## Table of band gaps for crystals that contain scandium

Calculated band gaps are given here for 12 crystals that contain scandium. The method is G0W0@PBEsol, and the program is VASP 6.6.1. These calculations start from structures relaxed with PBEsol. The mean atomic mass is taken from the formula, not from the calculations.

```
crystal,structure,mean atomic mass (u),band gap (eV)
Sc2GaN3,I4/mmm,33.6,1.5
ScInBN3,P3m1,35.4,1.9
Y2ScAlO6,R3,34.6,6.8
Sc3GaN4,Cmmm,32.6,1.4
ScGaN2,P-6m2,35.7,1.2
ScAlGa2N4,P-42m,33.4,3.7
ScTlSe2,R-3m,101.8,1.0
ScNiSb,half-Heusler,75.1,0.6
ScGaO3,P6_3/mmc,32.5,3.6
LaScAl2O6,R32,33.4,6.2
Sc2AlGaO6,R3,28.3,6.9
CuScO2,P6_3/mmc,35.1,3.5
```

Of the crystals in the table, Sc2AlGaO6 has the largest band gap, at 6.9 eV. The smallest band gap belongs to ScNiSb, at 0.6 eV. The table shows a tendency. As the mean atomic mass grows, the band gap mostly falls.

The tendency fails for Y2ScAlO6 and Sc3GaN4. The mean atomic mass is 34.6 u for Y2ScAlO6 and 32.6 u for Sc3GaN4. The band gap is 6.8 eV for Y2ScAlO6 and 1.4 eV for Sc3GaN4, so that of Y2ScAlO6 is larger. LaScAl2O6 and ScGaO3 form another exception. LaScAl2O6 has the higher mean atomic mass of the two, at 33.4 u against 32.5 u. Its band gap, however, is larger than that of ScGaO3, at 6.2 eV against 3.6 eV. For Sc2GaN3 the mean atomic mass is 33.6 u, close to the 33.4 u of LaScAl2O6. The band gap of Sc2GaN3, 1.5 eV, differs clearly from the 6.2 eV of LaScAl2O6. In the table, 4 crystals contain aluminium. Their mean band gap is 5.9 eV, against 1.8 eV for the rest.